Crystals of three elements: mean nearest-neighbour distance and degree of spin polarisation near the Fermi level

The table below gives the mean nearest-neighbour distance and degree of spin polarisation near the Fermi level of 8 crystals of three elements, as calculated with revPBE in GPAW.

| crystal | structure | mean nearest-neighbour distance (Å) | degree of spin polarisation (%) |
|---|---|---|---|
| CdFeCo2 | Heusler | 2.602 | 62 |
| BaRuO3 | cubic perovskite | 2.206 | 6 |
| TiNbCo4 | F-43m | 2.509 | 17 |
| CoNi2Sn | F-43m | 2.589 | 62 |
| AlFe2Mo | Heusler | 2.547 | 85 |
| NiMoSi | half-Heusler | 2.438 | 28 |
| FeAuSe2 | R3m | 2.454 | 48 |
| MgFeCo2 | Heusler | 2.542 | 54 |

The degree of spin polarisation near the Fermi level ranges from 6 % for BaRuO3 to 85 % for AlFe2Mo. As a rule, the mean nearest-neighbour distance and the degree of spin polarisation near the Fermi level rise together in this table, although individual crystals may depart from this. Compare CdFeCo2 and AlFe2Mo: the mean nearest-neighbour distance is larger for CdFeCo2 (2.602 Å against 2.547 Å), whereas the degree of spin polarisation near the Fermi level of CdFeCo2 is lower (62 % against 85 %). This does not follow the tendency. The 4 crystals that contain iron have a mean degree of spin polarisation near the Fermi level of 62 %, while the remaining crystals have a mean of 28 %.